The table below lists the density and lattice parameter a of 6 crystals of space group P2_1/c that contain silicon, calculated with PET-MAD-S 1.6 in UPET 0.3.1.

| crystal | density (g/cm³) | a (Å) |
|---|---|---|
| ZnSiN2 | 4.66 | 5.307 |
| SiGeO4 | 5.34 | 5.104 |
| TiSiGe | 5.54 | 6.024 |
| SnSiO4 | 5.97 | 5.270 |
| ZrHfSi2 | 7.82 | 6.454 |
| RhSi | 8.21 | 4.559 |

Of all entries, ZrHfSi2 has the largest lattice parameter a, at 6.454 Å, while RhSi has the smallest lattice parameter a, at 4.559 Å. The values of lattice parameter a show no clear dependence on density here.